Crystals that contain potassium compared by mean nearest-neighbour distance, Drude plasma energy and density

The table below lists the mean nearest-neighbour distance, Drude plasma energy and density of 14 crystals that contain potassium, calculated with PBEsol in VASP 6.6.1. Unlike the other columns, the mean atomic mass comes from the formula alone and not from the calculations.

| crystal | structure | mean nearest-neighbour distance (Å) | Drude plasma energy (eV) | mean atomic mass (u) | density (g/cm³) |
|---|---|---|---|---|---|
| KPb3 | Cu3Au type | 3.514 | 6.718 | 165.2 | 8.9 |
| KPb | P4/mmm | 3.434 | 6.071 | 123.1 | 6.1 |
| KBa3 | Fm-3m | 4.304 | 2.351 | 112.8 | 3.1 |
| KBa | CsCl type | 4.389 | 2.916 | 88.2 | 2.3 |
| K3Pb | Cu3Au type | 3.979 | 2.573 | 81.1 | 3.0 |
| KSn | Cmcm | 3.257 | 2.514 | 78.9 | 3.3 |
| KCu2Se2 | I4/mmm | 2.625 | 2.724 | 64.8 | 5.2 |
| K3Ba | Fm-3m | 4.452 | 3.158 | 63.7 | 1.6 |
| KCo2Se2 | I4/mmm | 2.514 | 3.108 | 63.0 | 5.5 |
| KNi2Se2 | I4/mmm | 2.542 | 3.327 | 62.9 | 5.4 |
| KTiS2 | P-3m1 | 2.624 | 3.064 | 37.8 | 3.1 |
| K3Li | Fm-3m | 4.173 | 3.685 | 31.1 | 0.9 |
| KLi | CsCl type | 3.868 | 4.285 | 23.0 | 0.9 |
| KLi3 | Fm-3m | 3.461 | 4.977 | 15.0 | 0.8 |

At 6.718 eV, the Drude plasma energy of KPb3 is the highest listed, whereas that of KBa3, at 2.351 eV, is the lowest. The mean atomic mass and the Drude plasma energy show no clear relation in this table. Separating out the 3 crystals that contain lead gives a mean Drude plasma energy of 5.121 eV for that group and 3.283 eV for the remainder.